Below are calculated values for 9 crystals of space group C2/m. The table gives the band gaps, computed with LDA in CP2K 2026.2. Before these calculations, the structures had been relaxed with r2SCAN. The calculations do not give the mean atomic mass. It is derived from the formula of each crystal.

```
crystal    mean atomic mass (u)  band gap (eV)
Mg2As2O7                  28.22            3.3
Ti2V2CN                   37.27            0.0
Mg2Sb2O7                  36.74            2.1
Mg2P2O7                   20.23            5.4
Ti3CN2                    30.60            0.0
ZrMo5N6                   54.58            0.0
In2Ni3Sb2                 92.75            0.0
Mg2Bi2O7                  52.60            0.5
TiO2                      26.62            2.6
```

Only one element differs along Mg2P2O7 5.4 eV, Mg2As2O7 3.3 eV, Mg2Sb2O7 2.1 eV, Mg2Bi2O7 0.5 eV, each time one row further down the group. Each step lowers the band gap. Crystals with a higher mean atomic mass mostly have a smaller band gap. Mg2Bi2O7 and Ti3CN2 go against this. Mg2Bi2O7 has a higher mean atomic mass (52.60 u against 30.60 u), yet its band gap is larger (0.5 eV against 0.0 eV). Of the crystals in the table, 5 contain oxygen. They average 2.8 eV in band gap. The remaining crystals average 0.0 eV.